### Minimum direct gap and electron affinity for a set of films with (101) faces

Calculated minimum direct gap and electron affinity are given for 6 films with (101) faces. The calculations used PBE and were run in SIESTA.

| crystal | crystal structure | film | minimum direct gap (eV) | electron affinity (eV) |
|---|---|---|---|---|
| ZrO2(101) | P4_2/nmc | 5.9 Å | 3.73 | 2.997 |
| Sc2BiBrO4(101) | P4/mmm | 7.2 Å | 2.99 | 2.556 |
| Bi2SO2(101) | I4/mmm | 3.7 Å | 2.08 | 3.445 |
| MgZnO2(101) | I4_1/amd | 7.7 Å | 2.01 | 3.677 |
| Bi2SeO2(101) | I4/mmm | 3.7 Å | 1.82 | 3.419 |
| BaZn2As2(101) | I4/mmm | 3.9 Å | 0.89 | 2.867 |

No clear dependence of the minimum direct gap on the electron affinity can be read from the table. The electron affinity ranges from 2.556 eV for Sc2BiBrO4(101) to 3.677 eV for MgZnO2(101).